### Crystals that contain tellurium: calculated band gaps

Listed here are 13 crystals that contain tellurium together with their band gaps, as calculated in the unnamed plane-wave code at the r2SCAN+rVV10 level. The mean atomic mass given for each crystal follows from its formula alone.

| crystal | mean atomic mass (u) | band gap (eV) |
|---|---|---|
| NiTe2 (P-3m1) | 104.6 | 0.00 |
| Bi2TeSe2 (R-3m) | 140.7 | 0.97 |
| AgSbTe2 (R-3m) | 121.2 | 0.00 |
| HgTe (P3_121) | 164.1 | 0.68 |
| CdTe (zinc blende) | 120.0 | 1.18 |
| ZnTe (zinc blende) | 96.5 | 1.84 |
| K2Te (antifluorite) | 68.6 | 2.54 |
| HfTeS (P3m1) | 112.7 | 0.04 |
| TeO2 (P2_12_12_1) | 53.2 | 3.46 |
| TeS2 (CdI2 type) | 63.9 | 0.37 |
| PbTe (zinc blende) | 167.4 | 0.71 |
| HgTe (P3_221) | 164.1 | 0.68 |
| RhTe2 (P-3m1) | 119.4 | 0.00 |

The mean atomic mass shows no obvious dependence on the band gap across the table.